Listed below are the density, formation energy and mean nearest-neighbour distance of 12 crystals that contain silicon, as calculated with PBEsol in Quantum ESPRESSO 7.5.

```
crystal	density (g/cm³)	formation energy (eV/atom)	mean nearest-neighbour distance (Å)
SiP2O7 (P6_3/m)	2.86	-2.42	1.553
Ca2ZnCoSi4O12 (C2)	3.84	-2.61	1.733
Sc3Si6N11 (P4bm)	3.36	-1.36	1.781
Ge2SiN4 (spinel)	5.79	-0.40	1.853
Sc2CoSiN4 (P-6m2)	4.29	-0.84	1.919
HfSiC2 (P-4m2)	7.40	0.02	1.990
Si4CN3 (Cmmm)	3.84	0.16	2.060
Si2Ge2SnC (Imm2)	4.84	0.36	2.225
Si3Sn (C2/m)	3.65	0.09	2.400
Cu3Si (Fm-3m)	7.86	-0.05	2.467
TiSi (Cmmm)	4.47	-0.62	2.623
CaIn2Si2 (P4mm)	3.99	0.05	2.777
```

Looking at the mean nearest-neighbour distance column, the values range from 1.553 Å for SiP2O7 up to 2.777 Å for CaIn2Si2. On the whole, a higher formation energy tends to come with a larger mean nearest-neighbour distance. An exception: Si4CN3 has a formation energy of 0.16 eV/atom and TiSi one of -0.62 eV/atom, so the formation energy of Si4CN3 is higher. Even so, the mean nearest-neighbour distance of Si4CN3 (2.060 Å) is smaller than that of TiSi (2.623 Å).